This table covers 13 point defects in crystals that contain oxygen. For each, it gives the maximum atomic spin moment, maximum gap near the Fermi level and substitution energy. We calculated them with PBEsol in Quantum ESPRESSO.

```
crystal     crystal structure                                                                defect  max. spin moment of an atom (μB)  max. gap near the Fermi level (eV)  substitution energy (eV)
Ti2FeCuO6                  R3                                            Ta-doped, cell of 40 atoms                              3.56                                 0.2                      0.44
ScZnGaO4                  R3m                                             N-doped, cell of 28 atoms                              0.47                                 1.9                      5.44
Si3GeO8                   P-4                                            Al-doped, cell of 24 atoms                              0.13                                 4.9                      2.81
LiBO2                   I-42d                                            Si-doped, cell of 32 atoms                              0.06                                 6.3                      4.25
Li4GeO4                  Cmcm                                            Al-doped, cell of 36 atoms                              0.19                                 4.1                     −0.22
TiMnNi2O6                  R3                                            Pb-doped, cell of 40 atoms                              2.17                                 0.2                      1.43
Al2O3                    R-3c                                            Pb-doped, cell of 40 atoms                              0.14                                 2.9                      8.37
TiO2                       C2                                             F-doped, cell of 24 atoms                              0.20                                 3.6                      0.83
SiO2                       P1                                             P-doped, cell of 24 atoms                              0.36                                 2.8                      5.81
ZrTiPb2O6                Pmm2                                            In-doped, cell of 40 atoms                              0.15                                 0.8                      1.11
ZrHfSiGeO8                I-4                                            Ta-doped, cell of 48 atoms                              0.39                                 3.8                      3.54
MgZnO2                  I-42d  Mn-doped, +0.75% biaxial strain in the (001) plane, cell of 32 atoms                              3.80                                 0.9                      0.44
LaAlO3                   R-3c                                            Cd-doped, cell of 40 atoms                              0.12                                 4.1                      8.49
```

The maximum atomic spin moment tends to fall as the maximum gap near the Fermi level rises. When the maximum gap near the Fermi level is larger, the maximum atomic spin moment is mostly smaller. Ta-doped ZrHfSiGeO8 and In-doped ZrTiPb2O6 go against this trend. Ta-doped ZrHfSiGeO8 has the larger maximum gap near the Fermi level of the two, 3.8 eV against 0.8 eV. Yet its maximum atomic spin moment is larger: 0.39 μB against 0.15 μB. Al-doped Li4GeO4 and Pb-doped Al2O3 are another exception. Al-doped Li4GeO4 has the larger maximum gap near the Fermi level, with 4.1 eV against 2.9 eV. Yet its maximum atomic spin moment is larger than that of Pb-doped Al2O3, with 0.19 μB against 0.14 μB. The maximum atomic spin moment is largest for Mn-doped MgZnO2, at 3.80 μB. It is smallest for Si-doped LiBO2, at 0.06 μB. Defects here are neutral. Their energies refer to the pure elements as the source and sink of atoms.